Calculated values: band gap, net spin moment per atom and electron affinity of sheets that contain manganese

Listed here are 16 sheets that contain manganese together with their band gap, net spin moment per atom and electron affinity. All values were obtained from PBEsol calculations carried out in VASP 6.6.1.

| crystal | band gap (eV) | net moment per atom (μB) | electron affinity (eV) |
|---|---|---|---|
| MnCdCl4 | 1.873 | 0.833 | 4.401 |
| MnCdBr2Cl2 | 1.798 | 0.833 | 4.382 |
| MnCdBr3Cl | 1.661 | 0.833 | 4.387 |
| MgMnBr4 | 1.600 | 0.833 | 4.327 |
| MnCdBr4 | 1.571 | 0.833 | 4.420 |
| MnBr2 | 1.326 | 1.667 | 4.510 |
| MnGeP2S6 | 0.788 | 0.500 | 4.590 |
| MnBiSbS4 | 0.571 | 0.714 | 4.637 |
| MnBi2Se4 | 0.555 | 0.714 | 4.589 |
| MnNi2Cl6 | 0.532 | 1.000 | 5.495 |
| MnGeP2Se6 | 0.512 | 0.500 | 4.443 |
| MnBiSbTe4 | 0.356 | 0.714 | 4.139 |
| MnBiSbSe4 | 0.330 | 0.714 | 4.556 |
| MnNiCl4 | 0.317 | 1.167 | 5.636 |
| MnH2O2 | 0.184 | 1.000 | 1.655 |
| MgMnH4O4 | 0.148 | 0.500 | 1.419 |

The band gap and the net spin moment per atom of these crystals show no evident connection. Among these crystals, MnCdCl4 shows the largest band gap (1.873 eV), while MgMnH4O4 shows the smallest (0.148 eV). The 4 crystals that contain cadmium have a mean band gap of 1.726 eV, compared with 0.602 eV for the rest.